**Effective electron mass and band gap of crystals that contain hafnium**

Let's start with the table. It has 11 crystals that contain hafnium, and the effective electron mass and band gap for each come from calculations with AM05 in VASP 6.6.1. We took the structures as relaxed with PBEsol and then ran the calculations on them.

\begin{tabular}{lrrr}
\hline
crystal & structure & electron mass (mₑ) & band gap (eV) \\
\hline
ZrHf2Si2GeN8 & C2 & 0.6 & 1.69 \\
HfTi2Pb3O9 & Cmmm & 0.7 & 2.05 \\
Ba2ZrHfO6 & P4/mmm & 0.5 & 3.29 \\
HfSi5N8 & I-4 & 0.8 & 3.38 \\
HfSiC2 & P6\_3mc & 0.3 & 1.01 \\
HfSi2GeO8 & Imm2 & 0.4 & 2.72 \\
BaSrHf2O6 & P4/mmm & 0.5 & 3.59 \\
HfSiC2 & P3m1 & 0.8 & 0.96 \\
HfPtGe & half-Heusler & 1.0 & 1.18 \\
RbLaHf2S6 & P4/mmm & 0.2 & 0.35 \\
HfZnCdSnO6 & R3 & 0.3 & 2.27 \\
\hline
\end{tabular}

The band gap spans from 0.35 eV for RbLaHf2S6 up to 3.59 eV for BaSrHf2O6. If you try to match band gap against effective electron mass, nothing systematic comes out here. Averaged over the 5 crystals that contain oxygen, the band gap is 2.78 eV, while the others come to 1.43 eV.